Calculated values of lattice parameter a and maximum zone-centre phonon frequency without LO shift for 8 crystals of space group Fm-3m follow. Method: CHGNet 0.3.0. Program: the chgnet package. Unlike the other columns, the mean atomic mass follows directly from the formula.

| crystal | mean atomic mass (u) | a (Å) | max. phonon at Γ, no LO shift (cm⁻¹) |
|---|---|---|---|
| BaSrTi2O6 | 42 | 7.98 | 763 |
| Ba2TaRuO6 | 65 | 8.21 | 692 |
| Cs2NiAuF6 | 64 | 8.79 | 450 |
| Cs2SiF6 | 45 | 9.02 | 678 |
| La2TiCdO6 | 53 | 8.18 | 827 |
| La2HfCoO6 | 61 | 8.09 | 793 |
| Sr2VGaO6 | 39 | 7.79 | 839 |
| CrWO6 | 41 | 7.50 | 828 |

A higher maximum zone-centre phonon frequency without LO shift mostly goes with a smaller lattice parameter a in this table. Compare La2TiCdO6 and BaSrTi2O6: maximum zone-centre phonon frequency without LO shift 827 cm⁻¹ against 763 cm⁻¹, lattice parameter an 8.18 Å against 7.98 Å. Despite the higher maximum zone-centre phonon frequency without LO shift, La2TiCdO6 has the larger lattice parameter a. Sr2VGaO6 has the highest maximum zone-centre phonon frequency without LO shift in the table (839 cm⁻¹), and Cs2NiAuF6 has the lowest maximum zone-centre phonon frequency without LO shift (450 cm⁻¹).